**Layer spacing, density of states near the Fermi level and energy above the bulk of sheets that contain sulfur, computed values**

All layer spacing, density of states near the Fermi level and energy above the bulk values for the 13 sheets that contain sulfur below were calculated in VASP at the rev-vdW-DF2 level.

| crystal | form | layer spacing (Å) | DOS within 0.2 eV of the Fermi level (states/eV per atom) | energy above the bulk (J/m²) |
|---|---|---|---|---|
| ReSnS4 | 2 layers | 8.0696 | 0.416 | 0.88 |
| CrWSn2S8 | 2 layers | 8.0818 | 0.424 | 0.81 |
| CoSO | 2 layers | 4.6291 | 1.158 | 0.67 |
| Cu2TeS | 3 layers | 5.6286 | 0.688 | 0.60 |
| VS2 | 4 layers | 5.9581 | 0.515 | 0.42 |
| NbW3Se4S4 | 2 layers | 6.2901 | 0.393 | 0.41 |
| TiS2 | 5 layers | 5.9384 | 0.543 | 0.39 |
| ZrHfTaS6 | 2 layers | 5.8533 | 0.327 | 0.37 |
| NbSnS4 | 2 layers | 5.7138 | 0.443 | 0.36 |
| HfTiSe2S2 | 2 layers | 5.9808 | 0.116 | 0.35 |
| TiTaSnS6 | 2 layers | 5.7273 | 0.205 | 0.35 |
| ZrSnSe2S2 | 2 layers | 6.0492 | 0.183 | 0.31 |
| HfTeS | 2 layers | 6.6462 | 0.131 | 0.29 |

In general, a higher density of states near the Fermi level goes along with a higher energy above the bulk in this set. This is not without exceptions. TiS2, whose density of states near the Fermi level of 0.543 states/eV per atom is higher than that of ReSnS4 (0.416 states/eV per atom), has an energy above the bulk of 0.39 J/m², which is lower than the 0.88 J/m² of ReSnS4. Of all the crystals in the table, ReSnS4 shows the highest energy above the bulk (0.88 J/m²) and HfTeS the lowest (0.29 J/m²).